Elastic constant C12 and density for a set of crystals of three elements

The elastic constant C12 and density listed here for 13 crystals of three elements are calculated values. We obtained them with PBE in VASP. Expect volumes from PBE to be slightly above measured ones, and densities slightly below.

| crystal | C12 (GPa) | density (g/cm³) |
|---|---|---|
| CsRbH2 (R-3m) | 5.1 | 3.007 |
| Cs2PbF6 (Fm-3m) | 8.7 | 4.564 |
| KNaAu2 (P4/mmm) | 17.4 | 7.043 |
| RbLaCl4 (R-3m) | 20.0 | 3.113 |
| SrLiN (P4_2/mmc) | 22.4 | 3.286 |
| CdHgS2 (P-4m2) | 31.6 | 5.897 |
| B3PN2 (I-4m2) | 50.3 | 3.276 |
| Y2Te2O (P-6m2) | 50.6 | 5.341 |
| LuInN2 (P4/mmm) | 67.4 | 9.921 |
| SrHfO3 (cubic perovskite) | 74.5 | 7.358 |
| YIn3N4 (Pm-3m) | 101.4 | 7.484 |
| GaAlN2 (R3m) | 107.9 | 4.622 |
| TiWC2 (P4/mmm) | 230.4 | 10.349 |

As a rule, the elastic constant C12 is higher where the density is higher. This is a tendency, not a strict law. KNaAu2 and B3PN2 are an example where the tendency fails: the density of KNaAu2 is higher (7.043 g/cm³ against 3.276 g/cm³), and still its elastic constant C12, 17.4 GPa, is lower than the 50.3 GPa found for B3PN2.